Films with (100) faces: ionisation energy, electron affinity and band gap

The ionisation energy, electron affinity and band gap of 8 films with (100) faces were calculated with SIESTA at the PBEsol level and are collected in the table. The geometries used here come from an earlier relaxation with PBE.

```
crystal          crystal structure                     film  ionisation energy (eV)  electron affinity (eV)  band gap (eV)
Ge4Se5S3(100)                   C2                   10.2 Å                    5.58                     4.3          1.258
MgZn4Te4Se(100)               Imm2                    6.5 Å                    5.26                     3.6          1.619
Al2Ga3SbN6(100)                  –  10 Å, Sb at the surface                    5.11                     2.9          2.204
GaAlN2(100)                      –  10 Å, Al at the surface                    5.88                     3.5          2.365
ZrGeO4(100)                  I-4m2                    7.7 Å                    6.60                     4.0          2.558
SiGeO4(100)                P-42_1m                    4.4 Å                    7.76                     4.2          3.602
KLaHf2O6(100)                 Imm2                   11.7 Å                    5.80                     2.2          3.623
SiO2(100)                   Pna2_1                    5.1 Å                    8.47                     2.7          5.806
```

Crystals with a larger band gap tend to have a higher ionisation energy as well. The tendency does not hold for Al2Ga3SbN6(100) against Ge4Se5S3(100): the band gap is larger for Al2Ga3SbN6(100) (2.204 eV against 1.258 eV), whereas its ionisation energy is lower (5.11 eV against 5.58 eV). The 4 crystals that contain oxygen have a mean band gap of 3.897 eV, against 1.862 eV for the rest.